Results for antimony-doped crystals that contain phosphorus: substitution energy, gap between filled and empty levels, change in volume per atom and distance to the site's neighbours

The values below were calculated, not measured. They cover substitution energy, gap between filled and empty levels, change in volume per atom and distance to the site's neighbours for 8 antimony-doped crystals that contain phosphorus and were obtained with PBEsol in the unnamed code.

| crystal | crystal structure | defect | substitution energy (eV) | gap between filled and empty levels (eV) | change in volume (%) | mean distance to neighbours (Å) |
|---|---|---|---|---|---|---|
| Al5In3P8 | Cm | Sb-doped, cell of 32 atoms | 1.1 | 1.2 | 2.28 | 2.614 |
| Mg2Si2AsP3 | C2 | Sb-doped, cell of 64 atoms | 0.8 | 1.1 | 0.73 | 2.640 |
| Ga5As3P2 | R3m | Sb-doped, cell of 40 atoms | 0.8 | 0.6 | 1.27 | 2.555 |
| In6As5P | P3m1 | Sb-doped, cell of 48 atoms | 0.4 | 0.0 | 0.91 | 2.759 |
| Ca3Zn2Cu2P4 | P-3m1 | Sb-doped, cell of 33 atoms | 1.0 | 0.0 | 2.67 | 2.492 |
| CdSiP2 | I-42d | Sb-doped, cell of 32 atoms | 2.1 | 0.0 | 2.93 | 2.566 |
| Ag5PS4Cl2 | Amm2 | Sb-doped, cell of 36 atoms | 1.6 | 0.0 | 2.74 | 2.474 |
| ZnSiP2 | I-42d | Sb-doped, cell of 40 atoms | 3.3 | 0.0 | 1.96 | 2.666 |

The substitution energy ranged from 0.4 eV for Sb-doped In6As5P to 3.3 eV for Sb-doped ZnSiP2. A tendency showed between substitution energy and change in volume per atom: the two mostly rose together. The comparison of Sb-doped ZnSiP2 with Sb-doped Ca3Zn2Cu2P4 ran the other way. With 3.3 eV against 1.0 eV, Sb-doped ZnSiP2 had the higher substitution energy, yet its change in volume per atom of 1.96 % was smaller than the 2.67 % of Sb-doped Ca3Zn2Cu2P4. Of the crystals listed, 3 contain arsenic. Their mean substitution energy was 0.7 eV, that of the others 1.8 eV. The defects are neutral, and their energies are for atoms exchanged with the pure elements.